Crystals that contain phosphorus and their Young's modulus and volume per atom

Each row of the table is one of 15 crystals that contain phosphorus. The columns give the Young's modulus and volume per atom from LDA calculations. CP2K 2026.2 was used for all of them.

```
crystal       structure  Young's modulus (GPa)  volume per atom (Å³)
In2PBr           Pmn2_1                     31                  28.1
Sn3P4            P6_3/m                     40                  27.9
AlIn3SbAsP2          Cm                     81                  26.2
BiPTe2S             R3m                     64                  26.0
Cd2Sn2AsP3           C2                     82                  25.0
GaIn2AsP2          P3m1                     94                  24.0
AlGaIn2As2P2       Fmm2                     97                  23.5
GaInP2            P-4m2                    109                  22.2
Ga2AsP             P3m1                    125                  20.9
Al3Ga2InP6         P31m                    119                  20.6
GaAlP2            P-4m2                    132                  19.9
GaP            wurtzite                    139                  19.7
Al2BAs2P          I-4m2                    145                  18.4
CuAsPCl            P3m1                     51                  17.7
B3PN2             I-4m2                    607                   7.4
```

In2PBr has the largest volume per atom here, 28.1 Å³. B3PN2 has the smallest, 7.4 Å³. Look at the Young's modulus and the volume per atom side by side. Where the Young's modulus is higher, the volume per atom is mostly smaller. An exception appears with GaInP2 and CuAsPCl. Of the two, GaInP2 has the higher Young's modulus: 109 GPa versus 51 GPa. Its volume per atom, however, is larger: 22.2 Å³ versus 17.7 Å³.

Keep one limit in mind. Such calculations cannot show that every crystal here can be made. Some have only been described on paper.